### A table of band gap and lattice parameter a for crystals of space group P422 that contain lead

This table lists the band gap and lattice parameter a of 6 crystals of space group P422 that contain lead. The values were calculated with PBE in VASP 6.6.1. The mean atomic mass depends only on the chemical formula. It is therefore not a calculated property.

| crystal | band gap (eV) | mean atomic mass (u) | a (Å) |
|---|---|---|---|
| CaAl4PbS8 | 3.18 | 43.7 | 7.36 |
| CaAl4PbSe8 | 2.45 | 70.5 | 7.69 |
| CaAl4PbTe8 | 1.38 | 98.3 | 8.22 |
| SrAl4PbTe8 | 1.47 | 101.7 | 8.33 |
| BaAl4PbTe8 | 1.53 | 105.2 | 8.48 |
| NiPtRh2Pb8 | 0.00 | 176.4 | 6.89 |

In this table, the mean atomic mass and the lattice parameter a are not clearly related. BaAl4PbTe8 has a lattice parameter a of 8.48 Å. This is the largest lattice parameter a in the table. NiPtRh2Pb8 has the smallest lattice parameter a, at 6.89 Å.